Mean nearest-neighbour distance and formation energy of crystals that contain niobium

This table holds calculated mean nearest-neighbour distance and formation energy for 13 crystals that contain niobium. The calculations used HSE06 and were run in the unnamed plane-wave code. Mean atomic masses are given from the formula and are not calculation results.

| crystal | structure | mean nearest-neighbour distance (Å) | mean atomic mass (u) | formation energy (eV/atom) |
|---|---|---|---|---|
| Ta5NbC3 | P31m | 2.18 | 114.9 | -0.7708 |
| TaNb6 | I4/mmm | 2.85 | 105.5 | -0.0009 |
| TiNbPd14 | Cmmm | 2.72 | 101.9 | -0.4414 |
| NbPd | P4/nmm | 2.69 | 99.7 | -0.3948 |
| HfNbC | Cm | 2.20 | 94.5 | -0.6692 |
| Ta2NbCN2 | Pm | 2.08 | 82.5 | -0.9868 |
| NbNiGe | P6_3mc | 2.47 | 74.7 | -0.5109 |
| LiNbSe3 | R3c | 2.46 | 67.4 | -0.8624 |
| HfNbMo2N4 | P4/mmm | 2.16 | 64.9 | -0.7046 |
| TiNbSi | P-62m | 2.57 | 56.3 | -0.7844 |
| NbN | NiAs type | 2.20 | 53.5 | -1.2671 |
| TiNbAlC | P-3m1 | 2.32 | 44.9 | -0.7732 |
| Mg2NbO3 | Immm | 2.07 | 31.6 | -2.1467 |

Of all crystals listed, TaNb6 has the largest mean nearest-neighbour distance (2.85 Å) and Mg2NbO3 the smallest (2.07 Å). A larger mean nearest-neighbour distance tends to go with a higher formation energy. This is a tendency, not a strict rule.

An exception: LiNbSe3 has a larger mean nearest-neighbour distance than HfNbMo2N4 (2.46 Å against 2.16 Å), yet its formation energy of -0.8624 eV/atom is lower than the -0.7046 eV/atom of HfNbMo2N4. Ta2NbCN2 and Mg2NbO3 are close in mean nearest-neighbour distance (2.08 Å, 2.07 Å) but not in formation energy (-0.9868 eV/atom, -2.1467 eV/atom).